### Calculated formation energy, density and mean nearest-neighbour distance of crystals that contain sulfur

The table lists the formation energy, density and mean nearest-neighbour distance of 8 crystals that contain sulfur, calculated with PBE+D3(BJ) in the unnamed plane-wave code. The mean atomic mass follows from the formula alone and does not come from the calculations.

| crystal | formation energy (eV/atom) | density (g/cm³) | mean nearest-neighbour distance (Å) | mean atomic mass (u) |
|---|---|---|---|---|
| Zn3In2S6 (P3m1) | -0.725 | 4.374 | 2.37 | 56.19 |
| VMo3S8 (Pmm2) | -1.008 | 4.850 | 2.37 | 49.61 |
| GaIn3Se2S2 (Pm) | -0.546 | 4.987 | 2.50 | 79.53 |
| In4TeSeS2 (P3m1) | -0.459 | 5.212 | 2.65 | 91.25 |
| MoSnSe2S2 (P3m1) | -0.402 | 5.822 | 2.55 | 72.79 |
| NbPtSe2S2 (P3m1) | -0.470 | 7.275 | 2.48 | 85.01 |
| TaW2SnSe3S5 (P3m1) | -0.634 | 7.446 | 2.51 | 88.71 |
| Nb3W5Se8S8 (P1) | -0.850 | 7.543 | 2.46 | 86.92 |

Among these crystals, the formation energy is highest for MoSnSe2S2 and lowest for VMo3S8, at -0.402 eV/atom and -1.008 eV/atom respectively. The mean nearest-neighbour distance generally follows the formation energy. A higher formation energy usually comes with a larger mean nearest-neighbour distance, though not in every case. The trend does not hold everywhere. Compared with TaW2SnSe3S5, NbPtSe2S2 has a higher formation energy (-0.470 eV/atom against -0.634 eV/atom), but its mean nearest-neighbour distance is smaller (2.48 Å against 2.51 Å).